All values in the table are calculated results: the mean nearest-neighbour distance and density of 11 crystals that contain oxygen, obtained with PBEsol in Quantum ESPRESSO.

```
crystal	structure	mean nearest-neighbour distance (Å)	density (g/cm³)
Y2Ti2S3O3	P-4m2	2.2038	4.189
NaNbO3	R3m	2.0238	4.399
MgCr2O4	I4_1/amd	1.9656	4.481
Ba2SO	Cc	2.6474	4.817
ZrSiO4	P4/nbm	1.7575	5.247
SrNbO3	I4/mcm	2.1459	5.882
AlIn3O6	Cm	1.9555	6.108
NbVRu2O8	Pm	1.9163	6.214
CdSnSeO2	P4/mmm	2.3023	6.509
Ba3ZrSn2O9	P-3m1	2.2386	6.869
ScSn2BiO6	P4/mmm	2.1818	6.970
```

The density and the mean nearest-neighbour distance do not seem to be connected in any clear way here.

Keep in mind that these calculations cannot show whether every one of these crystals can be made. Some are only known on paper.